### Computed values for crystals of two elements: density of states near the Fermi level, Fermi velocity and density

For 13 crystals of two elements we have calculated the density of states near the Fermi level, Fermi velocity and density with r2SCAN, using GPAW, and the results are collected in the following table.

```
crystal     structure  DOS within 0.2 eV of the Fermi level (states/eV per atom)  mean Fermi velocity (×10⁵ m/s)  density (g/cm³)
ZnAu            Fd-3m                                                       0.24                           14.99             13.5
SiGe        rock salt                                                       0.42                           14.24              4.7
AlAg3           Fm-3m                                                       0.25                           14.04              8.7
MgAl           P4/mmm                                                       0.38                           12.05              2.3
LiAl2        fluorite                                                       0.34                           11.77              1.9
Al2Au    antifluorite                                                       0.29                           11.31              7.6
ZnPd           P4/mmm                                                       0.21                           11.14             10.2
BP          NiAs type                                                       0.25                           11.07              3.4
RuAs         wurtzite                                                       0.56                            5.31              7.3
HfIr3      Cu3Au type                                                       0.66                            5.07             20.4
MnSi        CsCl type                                                       0.89                            4.27              6.5
YAg              Cmcm                                                       0.79                            3.64              6.6
AgF         rock salt                                                       0.49                            1.52              7.0
```

A higher density of states near the Fermi level mostly goes together with a lower Fermi velocity in this table, although some crystals depart from this. Compare SiGe with ZnPd. The density of states near the Fermi level is 0.42 states/eV per atom for SiGe and 0.21 states/eV per atom for ZnPd, so that of SiGe is higher. Even so, the Fermi velocity of SiGe, 14.24 ×10⁵ m/s, is higher than that of ZnPd, 11.14 ×10⁵ m/s. The density of states near the Fermi level spans a range from 0.21 states/eV per atom for ZnPd up to 0.89 states/eV per atom for MnSi.